The table below lists the elastic constant C11 and elastic constant C13 of 13 crystals that contain mercury, as calculated with MACE-MPA-0 in MACE.

| crystal | structure | C11 (GPa) | C13 (GPa) |
|---|---|---|---|
| Hg7Se5S2 | R3m | 63.9 | 27 |
| NiCu2Hg | P4/mmm | 157.3 | 104 |
| AlInHgO4 | R3m | 186.6 | 107 |
| HgSiPN | P3m1 | 133.2 | 65 |
| ZnHgS2 | P-6m2 | 93.4 | 36 |
| Zn4Hg4Te3SeS4 | P3m1 | 67.1 | 30 |
| HgPbS2 | R-3m | 59.5 | 49 |
| AlGaHgO4 | R3m | 208.7 | 106 |
| Hg2BiBr | R-3m | 29.9 | 33 |
| AlGaHg2O4 | P-3m1 | 240.2 | 40 |
| Mg3HgTe2SeS | P3m1 | 61.3 | 26 |
| MgHg2Te3 | P3m1 | 58.9 | 21 |
| Be3HgSeS3 | P3m1 | 111.2 | 48 |

Looking down the column for elastic constant C11, we find the highest value for AlGaHg2O4 (240.2 GPa) and the lowest for Hg2BiBr (29.9 GPa). On the whole, the elastic constant C11 is higher where the elastic constant C13 is higher, though the tendency is not without exceptions. An exception is NiCu2Hg: its elastic constant C13 is higher than that of AlGaHg2O4 (104 GPa against 40 GPa), yet its elastic constant C11 is lower (157.3 GPa against 240.2 GPa). If we separate the 3 crystals that contain aluminium from the rest, we find a mean elastic constant C11 of 211.8 GPa for them and of 83.6 GPa for the others.